## Table of effective hole mass and volume per atom for crystals that contain sulfur

14 crystals that contain sulfur with their effective hole mass and volume per atom, calculated with PBE in VASP.

```
crystal             hole mass (mₑ)  volume per atom (Å³)
Cd2TeS (P-4m2)                 0.2                 30.89
Zn8Te3Se4S (P3m1)              0.3                 25.35
ScTlS2 (R-3m)                  0.3                 23.59
Zn7HgS8 (P3m1)                 0.4                 20.96
LaLuS3 (P3m1)                  0.4                 24.50
Mg3TeSeS (P3m1)                0.5                 27.84
Mg4Te2SeS (P4/mmm)             0.5                 23.23
YbZnS2 (R-3m)                  0.5                 19.43
MgZn2CdS4 (P3m1)               0.5                 22.33
CdBi2S4 (I-42d)                0.7                 27.07
BaTiSO2 (Pm)                   0.7                 18.61
Li6S2ICl (P4/mmm)              0.9                 20.27
CdPbS2 (R3m)                   1.0                 30.79
HgSbS2Cl (Pnma)                1.4                 25.43
```

Cd2TeS has the largest volume per atom (30.89 Å³), and BaTiSO2 has the smallest volume per atom (18.61 Å³). In this table, effective hole mass does not follow volume per atom in any clear way.